We ran PBEsol calculations in VASP 6.6.1 on 13 crystals that contain oxygen and collected their mean nearest-neighbour distance, band gap and density in the table below. Unlike the other columns, the mean atomic mass is simply worked out from the formula.

```
crystal    structure  mean nearest-neighbour distance (Å)  mean atomic mass (u)  band gap (eV)  density (g/cm³)
K8TiPbO8          P1                               2.2585                    39            1.9            3.260
Ca2Zn3O5         R3m                               2.0092                    36            1.2            4.263
Mg4ZnO5         C2/m                               2.1022                    24            3.4            4.280
NaAgH2O2          Pm                               1.4434                    27            0.0            4.362
NbAlO4      P2_12_12                               1.9173                    31            2.3            5.019
Sr2CrAgO4     P4/mmm                               2.1881                    50            0.0            5.899
Sr3Ta2O8        R-3m                               1.9887                    58            4.1            6.173
Y2ScBiO6          R3                               2.1707                    53            3.2            6.233
Lu2Si2O7      P2_1/m                               1.7235                    47            4.8            6.365
LaTaO4         I-4m2                               2.0344                    64            2.3            6.632
VPb2AsO6        Amm2                               1.8712                    64            1.1            6.873
KScHf2O6       I-42m                               2.1392                    54            3.2            7.180
NaLuPd6O8       Pm-3                               2.0766                    60            0.0            8.629
```

In this table, the mean atomic mass and the band gap show no clear relation to each other.

With PBEsol, calculated band gaps usually come out smaller than measured ones. Keep in mind that these calculations say nothing about whether every one of these crystals can actually be made. Some exist only on paper.